Computed values: density, volume per atom and formation energy of crystals of three elements

The unnamed code was used with PBE+D3(BJ) to calculate the density, volume per atom and formation energy of 11 crystals of three elements. The table gives the results. The mean atomic mass is not a calculated result. It follows from the formula.

```
crystal	structure	density (g/cm³)	mean atomic mass (u)	volume per atom (Å³)	formation energy (eV/atom)
ReWS4	P-3m1	8.024	83.0	17.187	-0.67
NbWS4	Pm	6.296	67.5	17.803	-1.07
ZrPt3Se8	P-3m1	8.473	109.0	21.365	-0.53
PtSnSe4	C2/m	7.605	104.9	22.914	-0.37
HfTeS	P6_3mc	7.418	112.7	25.231	-1.09
Ir2Br3Cl3	Pm	5.754	91.3	26.354	-0.45
SnTeS	P3m1	5.824	92.8	26.457	-0.25
NbSn3Te8	P-6m2	7.030	122.5	28.930	-0.10
La4Te3S3	R3m	5.307	103.5	32.373	-1.75
BiSbTe3	P2/m	7.263	142.7	32.627	-0.18
CdPbI4	P3m1	5.957	137.9	38.433	-0.89
```

The volume per atom is largest for CdPbI4 and smallest for ReWS4. The values are 38.433 Å³ and 17.187 Å³. Crystals with a larger volume per atom mostly have a higher mean atomic mass as well. Ir2Br3Cl3 and ZrPt3Se8 break the tendency. With 26.354 Å³, the volume per atom of Ir2Br3Cl3 is larger than the 21.365 Å³ of ZrPt3Se8. Its mean atomic mass, 91.3 u, is lower than the 109.0 u of ZrPt3Se8. La4Te3S3 and BiSbTe3 have nearly the same volume per atom, 32.373 Å³ and 32.627 Å³. Their mean atomic mass differs clearly, 103.5 u against 142.7 u.